## Computed maximum atomic spin moment, mean nearest-neighbour distance and work function of films with (110) faces

The data cover 8 films with (110) faces. For each one the table gives the maximum atomic spin moment, mean nearest-neighbour distance and work function. We calculated them with PBE, using VASP 6.6.1.

```
crystal       crystal structure                     film  max. spin moment of an atom (μB)  mean nearest-neighbour distance (Å)  work function (eV)
Ti3SO5(110)                   –   10 Å, S at the surface                               0.3                                1.983                5.90
Ti3SeO5(110)                  –  10 Å, Se at the surface                               0.3                                1.998                5.49
MoSO(110)          half-Heusler                    7.8 Å                               0.9                                2.070                4.99
NiPd(110)                P4/mmm                    9.6 Å                               0.9                                2.581                4.97
AlFe(110)             CsCl type                   16.3 Å                               2.0                                2.471                4.55
FeCo(110)             CsCl type                   12.1 Å                               2.9                                2.427                4.82
Fe2Ni3(110)              I4/mmm                    3.5 Å                               2.9                                2.420                4.62
FePd(110)                P4/mmm                   15.3 Å                               3.1                                2.638                4.50
```

In most cases, the maximum atomic spin moment is smaller where the work function is larger. This is a tendency, not a rule. Compare FeCo(110) and AlFe(110). FeCo(110) has the larger work function, 4.82 eV against 4.55 eV. But its maximum atomic spin moment is larger, 2.9 μB against 2.0 μB.